### The density of states near the Fermi level and mean nearest-neighbour distance of crystals of space group R-3m

The following table summarises calculated density of states near the Fermi level and mean nearest-neighbour distance for 15 crystals of space group R-3m, obtained with PBE in VASP 6.6.1.

```json
[
  {"crystal": "Ti4AlN5", "DOS within 0.2 eV of the Fermi level (states/eV per atom)": 0.3, "mean nearest-neighbour distance (Å)": 2.0850},
  {"crystal": "TiMo", "DOS within 0.2 eV of the Fermi level (states/eV per atom)": 1.3, "mean nearest-neighbour distance (Å)": 2.6945},
  {"crystal": "Cd2AuPtGe2", "DOS within 0.2 eV of the Fermi level (states/eV per atom)": 0.3, "mean nearest-neighbour distance (Å)": 2.7107},
  {"crystal": "Li4InAuGe2", "DOS within 0.2 eV of the Fermi level (states/eV per atom)": 0.3, "mean nearest-neighbour distance (Å)": 2.6947},
  {"crystal": "Y2B", "DOS within 0.2 eV of the Fermi level (states/eV per atom)": 1.9, "mean nearest-neighbour distance (Å)": 2.5919},
  {"crystal": "Mg2BiBr", "DOS within 0.2 eV of the Fermi level (states/eV per atom)": 0.1, "mean nearest-neighbour distance (Å)": 2.9867},
  {"crystal": "CoPdSi4", "DOS within 0.2 eV of the Fermi level (states/eV per atom)": 0.2, "mean nearest-neighbour distance (Å)": 2.3382},
  {"crystal": "Zr5C2N3", "DOS within 0.2 eV of the Fermi level (states/eV per atom)": 0.3, "mean nearest-neighbour distance (Å)": 2.3091},
  {"crystal": "Zr3TiN4", "DOS within 0.2 eV of the Fermi level (states/eV per atom)": 0.4, "mean nearest-neighbour distance (Å)": 2.2474},
  {"crystal": "LiY3Cd2Pd2", "DOS within 0.2 eV of the Fermi level (states/eV per atom)": 0.9, "mean nearest-neighbour distance (Å)": 2.9071},
  {"crystal": "Zr3N2", "DOS within 0.2 eV of the Fermi level (states/eV per atom)": 0.5, "mean nearest-neighbour distance (Å)": 2.2937},
  {"crystal": "CuAg2O2", "DOS within 0.2 eV of the Fermi level (states/eV per atom)": 0.8, "mean nearest-neighbour distance (Å)": 2.2189},
  {"crystal": "Zn6GaBi", "DOS within 0.2 eV of the Fermi level (states/eV per atom)": 0.3, "mean nearest-neighbour distance (Å)": 2.7026},
  {"crystal": "FeNi", "DOS within 0.2 eV of the Fermi level (states/eV per atom)": 0.9, "mean nearest-neighbour distance (Å)": 2.5169},
  {"crystal": "Ag2TeSe", "DOS within 0.2 eV of the Fermi level (states/eV per atom)": 0.5, "mean nearest-neighbour distance (Å)": 2.8107}
]
```

The two ends of the range in mean nearest-neighbour distance are marked by Mg2BiBr, with 2.9867 Å, and by Ti4AlN5, with 2.0850 Å. Here the density of states near the Fermi level varies without any evident dependence on the mean nearest-neighbour distance.